Calculated effective electron mass, band gap and effective hole mass of crystals of space group P3m1 that contain sulfur

This section reports the effective electron mass, band gap and effective hole mass of 7 crystals of space group P3m1 that contain sulfur. The values were computed at the r2SCAN level using VASP. Structural relaxation preceded these calculations and was done with r2SCAN+D3(BJ). The mean atomic mass requires no calculation of the crystal. It is fixed by the composition.

```
crystal     mean atomic mass (u)  electron mass (mₑ)  band gap (eV)  hole mass (mₑ)
GaIn3Te2S2                    92                0.15          0.872           0.342
HfSn2SeS5                     73                0.51          1.075           0.583
PtSnS4                        74                0.53          1.152           1.312
Mo4TeSe4S3                    77                0.56          0.415           1.136
ZrSeS                         67                0.62          0.919           0.402
ZrSn2SeS5                     63                0.64          1.000           0.607
ZrTiSe2S2                     60                0.77          0.323           0.200
```

A higher mean atomic mass usually goes together with a smaller effective electron mass in this table. Mo4TeSe4S3 and HfSn2SeS5 run against this tendency. Mo4TeSe4S3 has the higher mean atomic mass (77 u against 73 u), yet its effective electron mass is larger (0.56 mₑ against 0.51 mₑ). Averaged over the 3 crystals that contain zirconium, the effective electron mass is 0.68 mₑ. The remaining crystals average 0.44 mₑ.